## Log entry, crystals of space group Cm that contain phosphorus: effective electron masses

Below are calculated effective electron masses for 6 crystals of space group Cm that contain phosphorus. The method throughout is PBE+D3(BJ), and the code is CP2K. The atomic positions and cell shapes used here were obtained earlier with PBE. The mean atomic mass column is taken from the formula, not from any of the runs.

| crystal | electron mass (mₑ) | mean atomic mass (u) |
|---|---|---|
| Ba4Zn2Bi2AsP | 0.47 | 120 |
| Al5BP6 | 0.40 | 28 |
| Al3Ga2As3P2 | 0.26 | 51 |
| AlGaSbP | 0.11 | 62 |
| Al3GaInAs3P2 | 0.09 | 55 |
| Al3In2As3P2 | 0.09 | 60 |

We see no clear connection between the effective electron mass and the mean atomic mass in these crystals. Averaged over the 3 crystals that contain gallium, the effective electron mass is 0.15 mₑ, compared with 0.32 mₑ for the remaining ones.